Each of the 6 crystals of space group Immm that contain platinum in the table has been treated with PET-OMAD-S in UPET 0.3.1, and the density, volume per atom and lattice parameter c given there are the results of these calculations.

| crystal | density (g/cm³) | volume per atom (Å³) | c (Å) |
|---|---|---|---|
| Cs2PtS2 | 6.253 | 27.88 | 10.2482 |
| K2PtS2 | 4.751 | 23.59 | 9.3518 |
| Sr2CdPt2 | 9.328 | 24.13 | 9.0793 |
| Na2PtS2 | 5.148 | 19.69 | 8.4613 |
| Pt2Mo | 18.109 | 14.86 | 8.2555 |
| Pt2Ir | 21.940 | 14.69 | 8.2467 |

No crystal in the table exceeds Cs2PtS2 in lattice parameter c (10.2482 Å), and none falls below Pt2Ir (8.2467 Å). Broadly speaking, lattice parameter c and volume per atom move together: the crystals whose lattice parameter c is larger mostly show a larger volume per atom. Counter to this trend, the lattice parameter c of K2PtS2 (9.3518 Å) is larger than that of Sr2CdPt2 (9.0793 Å), and yet the volume per atom of K2PtS2 (23.59 Å³) is smaller than that of Sr2CdPt2 (24.13 Å³). Splitting the table, one finds a mean lattice parameter c of 9.3538 Å among the 3 crystals that contain sulfur and of 8.5272 Å among the others.